Point defects in crystals that contain zirconium: calculated distance to the site's neighbours and maximum gap near the Fermi level

The distance to the site's neighbours and maximum gap near the Fermi level of 9 point defects in crystals that contain zirconium were calculated with PBEsol, using VASP, and are collected in the table.

\begin{tabular}{lrrrr}
\hline
crystal & crystal structure & defect & mean distance to neighbours (Å) & max. gap near the Fermi level (eV) \\
\hline
ZrHf4S10 & – & 5\% As, sheet & 2.671 & 0.7 \\
ZrTiO4 & Cm & 16.7\% V & 1.903 & 1.8 \\
ZrHfO4 & Pc & 6.25\% N & 2.213 & 3.1 \\
NaLaZr2O6 & Imm2 & Br-doped, cell of 30 atoms & 2.603 & 3.5 \\
ZrO2 & P4\_2/nmc & 25\% Nb, −0.5\% biaxial strain in the (001) plane & 1.992 & 3.3 \\
Zr3HfO8 & P-4m2 & Y-doped, cell of 48 atoms & 2.244 & 4.2 \\
ZrHf3O8 & Pmm2 & Ta-doped, cell of 24 atoms & 2.009 & 3.9 \\
Li8ZrO6 & R-3 & 8.33\% N & 2.114 & 3.4 \\
BaSrZrTiO6 & F-43m & Ta-doped, cell of 40 atoms & 1.981 & 2.5 \\
\hline
\end{tabular}

With 2.671 Å, ZrHf4S10 with 5% As shows the largest distance to the site's neighbours of the crystals listed, whereas ZrTiO4 with 16.7% V shows the smallest distance to the site's neighbours, 1.903 Å. Within the present data, the distance to the site's neighbours gives no clear indication of the maximum gap near the Fermi level.